### Maximum shift of a host atom, outward shift of the neighbours and density of states near the Fermi level of point defects in crystals that contain aluminium

What follows is a table of 12 point defects in crystals that contain aluminium with their maximum shift of a host atom, outward shift of the neighbours and density of states near the Fermi level. None of the values is measured. All were calculated at the PBEsol level using VASP.

| crystal | crystal structure | defect | max. shift of a host atom (Å) | mean outward shift of neighbours (Å) | DOS within 0.4 eV of the Fermi level (states/eV per atom) |
|---|---|---|---|---|---|
| Al4PN3 | P3m1 | P-on-Al antisite (site 4 of 4), cell of 32 atoms | 0.624 | 0.6 | 0.0 |
| Sr3AlO | Pm-3m | O vacancy, cell of 39 atoms | 0.125 | 0.1 | 0.7 |
| AlIr | CsCl type | Ir-on-Al antisite, cell of 32 atoms | 0.049 | 0.0 | 0.4 |
| Al3Pd2 | C2/m | Al-on-Pd antisite, −1.5% biaxial strain in the (11-20) plane, cell of 30 atoms | 0.190 | 0.0 | 0.2 |
| ZrAl6W | C2/m | Zr-on-Al antisite (next to 8 Al, 2 W and 2 Zr), +1% biaxial strain in the (001) plane, cell of 24 atoms | 0.202 | 0.0 | 0.3 |
| TiAl | WC type | Al-on-Ti antisite, cell of 36 atoms | 0.054 | 0.0 | 0.9 |
| Al4CuRu | R-3m | Ru vacancy, cell of 23 atoms | 0.028 | 0.0 | 0.4 |
| AlFeCo2 | Heusler | Co-on-Al antisite, cell of 32 atoms | 0.021 | 0.0 | 0.5 |
| Nb2Al | P6_3/mmc | Al-on-Nb antisite (11-fold site), cell of 36 atoms | 0.044 | 0.0 | 0.7 |
| Al6CoCu2Ag | P3m1 | Co-on-Cu antisite (next to 8 Al and 3 Co), cell of 30 atoms | 0.111 | -0.1 | 0.2 |
| Al2Cu | Pmmm | Al vacancy (next to 10 Al and 2 Cu), cell of 35 atoms | 0.097 | -0.1 | 0.3 |
| AlGaAsN | R3m | N vacancy, cell of 27 atoms | 1.600 | -0.2 | 0.2 |

On the whole, crystals with a higher density of states near the Fermi level have a smaller maximum shift of a host atom, though there are exceptions. One exception is the O vacancy in Sr3AlO compared with the Ir-on-Al antisite in AlIr. Although the density of states near the Fermi level of the O vacancy in Sr3AlO is higher, at 0.7 states/eV per atom against 0.4 states/eV per atom, its maximum shift of a host atom of 0.125 Å is larger than the 0.049 Å of the Ir-on-Al antisite in AlIr. No crystal in the table exceeds the N vacancy in AlGaAsN in maximum shift of a host atom, which reaches 1.600 Å there, and none falls below the Co-on-Al antisite in AlFeCo2, at 0.021 Å.